For 10 films with (11-20) faces we calculated the electron affinity and minimum direct gap with PBEsol, using Quantum ESPRESSO 7.5. The results are collected in the table below.

```
crystal	crystal structure	film	electron affinity (eV)	minimum direct gap (eV)
GeSiC2(11-20)	R3m	6.3 Å, H-capped	2.4	2.5
AlN(11-20)	P6_3/mmc	6.6 Å	2.9	2.1
Zn5Te4Se(11-20)	R3m	8.5 Å	3.5	1.8
Ga5In3Sb2N10(11-20)	–	8 Å, Sb at the surface	3.7	1.3
GaAlN2(11-20)	R3m	9.4 Å	3.7	2.2
Zn2HgTe2Se(11-20)	P3m1	6.4 Å	3.9	1.4
HgTe(11-20)	wurtzite	6.9 Å	4.0	1.1
InAuTe2(11-20)	P3m1	9.1 Å	4.2	0.9
AlGa2InSb4(11-20)	P3m1	6.6 Å	4.5	0.5
Al3In2As5(11-20)	R3m	6.2 Å	4.9	0.5
```

A larger electron affinity is, on the whole, accompanied by a smaller minimum direct gap. GaAlN2(11-20) and Zn5Te4Se(11-20) depart from this pattern: with 3.7 eV against 3.5 eV, GaAlN2(11-20) has the larger electron affinity, yet its minimum direct gap of 2.2 eV is larger than the 1.8 eV found for Zn5Te4Se(11-20). Of the crystals in the table, 4 contain indium. Their mean electron affinity is 4.3 eV, whereas the remaining crystals average 3.4 eV.